**Crystals of three elements: formation energies**

For 15 crystals of three elements, the table gives the formation energies as calculated with PBE+D3(BJ) in GPAW. Unlike the other columns, the mean atomic mass comes directly from the formula rather than from the calculations.

| crystal | structure | formation energy (eV/atom) | mean atomic mass (u) |
|---|---|---|---|
| Al3B5Sb8 | P3m1 | 0.43 | 69.32 |
| GeSbSe | Pnna | -0.10 | 91.12 |
| VAlTe4 | P-6m2 | -0.16 | 98.05 |
| Re4Se5S3 | P3m1 | -0.23 | 102.99 |
| Cu2Sb2S5 | P-3m1 | -0.24 | 58.99 |
| Pt3Te2Se4 | P-3m1 | -0.36 | 128.48 |
| VPt3Se8 | P-3m1 | -0.39 | 105.66 |
| Pt3Se4S2 | P3m1 | -0.39 | 107.25 |
| Pt3Se4S2 | Cm | -0.39 | 107.25 |
| ReMoSe4 | Cm | -0.41 | 99.67 |
| WSnS4 | P-6m2 | -0.51 | 71.80 |
| Ti2Pt3Se10 | P-3m1 | -0.65 | 98.05 |
| SrZrTe6 | Amm2 | -0.71 | 118.06 |
| GaTeCl | Pnnm | -0.75 | 77.59 |
| W4SeS7 | Cm | -0.91 | 86.56 |

With 0.43 eV/atom, Al3B5Sb8 tops the table in formation energy, and W4SeS7 comes last with -0.91 eV/atom. No consistent trend links the mean atomic mass to the formation energy among the crystals listed. Separating the 3 crystals that contain antimony from the rest gives mean values of formation energy of 0.03 eV/atom and -0.49 eV/atom, respectively.